**Fermi velocity and density of states near the Fermi level of crystals that contain mercury**

Here are 6 crystals that contain mercury with their Fermi velocity and density of states near the Fermi level. The values were calculated with LDA, using Quantum ESPRESSO. Before these calculations, the structures were relaxed with rev-vdW-DF2, which is a different method from the one used for the values here. I should add that the mean atomic mass was not calculated in the runs. You get it from the formula alone.

| crystal | structure | mean atomic mass (u) | mean Fermi velocity (×10⁵ m/s) | DOS within 0.2 eV of the Fermi level (states/eV per atom) |
|---|---|---|---|---|
| HgSnS2 | P4mm | 96 | 8.578 | 0.199 |
| HgS | Cmcm | 116 | 6.813 | 0.364 |
| HgPbS2 | Amm2 | 118 | 3.936 | 0.366 |
| Hg2SeS | Amm2 | 128 | 6.416 | 0.396 |
| HgSe | Cmcm | 140 | 5.821 | 0.502 |
| HgSnPN | P-6m2 | 91 | 3.657 | 0.705 |

The density of states near the Fermi level is highest for HgSnPN (0.705 states/eV per atom) and lowest for HgSnS2 (0.199 states/eV per atom). As a rough guide, the crystals whose Fermi velocity is higher are mostly the ones whose density of states near the Fermi level is lower. The tendency does not hold for Hg2SeS and HgPbS2. Although Hg2SeS has a higher Fermi velocity (6.416 ×10⁵ m/s against 3.936 ×10⁵ m/s), its density of states near the Fermi level (0.396 states/eV per atom) is higher than that of HgPbS2 (0.366 states/eV per atom).